The table lists the formation energy, net spin moment per atom and band gap of 12 crystals of space group R-3. We calculate all values with r2SCAN in VASP 6.6.1.

| crystal | formation energy (eV/atom) | net moment per atom (μB) | band gap (eV) |
|---|---|---|---|
| Sc2MnFeO6 | -2.75 | 0.700 | 0.0 |
| Ba2LaRuO6 | -2.71 | 0.300 | 1.0 |
| NaLa2FeO6 | -2.71 | 0.300 | 1.3 |
| ZrNiO3 | -2.63 | 0.400 | 2.6 |
| Mn3WO6 | -2.15 | 1.500 | 1.1 |
| VNiO3 | -2.06 | 0.600 | 0.0 |
| LaFe2BiO6 | -1.95 | 1.000 | 1.1 |
| MnGeO3 | -1.94 | 0.000 | 2.0 |
| CoPtF6 | -1.84 | 0.375 | 1.4 |
| CrGeO3 | -1.79 | 0.000 | 0.8 |
| MnZnC2O6 | -1.69 | 0.500 | 3.2 |
| MnFeBi2O6 | -1.55 | 0.715 | 0.0 |

For this set of crystals, knowing the formation energy tells us little about the band gap. The highest formation energy we find is that of MnFeBi2O6, -1.55 eV/atom, and the lowest formation energy is that of Sc2MnFeO6, -2.75 eV/atom. The mean formation energy is -2.46 eV/atom for the 3 crystals that contain lanthanum, compared with -2.04 eV/atom for the rest of the table.